We calculated density and transverse speed of sound for 11 crystals of space group Immm with PET-MAD-S 1.6 in UPET 0.3.1, and the results are collected in the table below.

```
crystal    density (g/cm³)  transverse speed of sound (km/s)
Ti4VN5                5.55                               5.1
NbV2C3                6.49                               4.7
Ta2NbC3              12.17                               3.4
TiRu3                10.35                               3.1
BaCa2F6               3.95                               2.8
VPt2                 16.93                               2.4
Ba3Al2Pb2             5.66                               1.9
Al2CuAg2              7.16                               1.8
Pb3Se2S               7.85                               1.7
Sn3Se2S               5.70                               1.7
Al2Pb                 6.65                               1.4
```

Knowing the density of a crystal here tells you little about its transverse speed of sound. Look at Ti4VN5 and Ba3Al2Pb2: with density at 5.55 g/cm³ and 5.66 g/cm³ they are close, yet the transverse speed of sound is 5.1 km/s for one and 1.9 km/s for the other. The density is highest for VPt2, at 16.93 g/cm³, and lowest for BaCa2F6, at 3.95 g/cm³.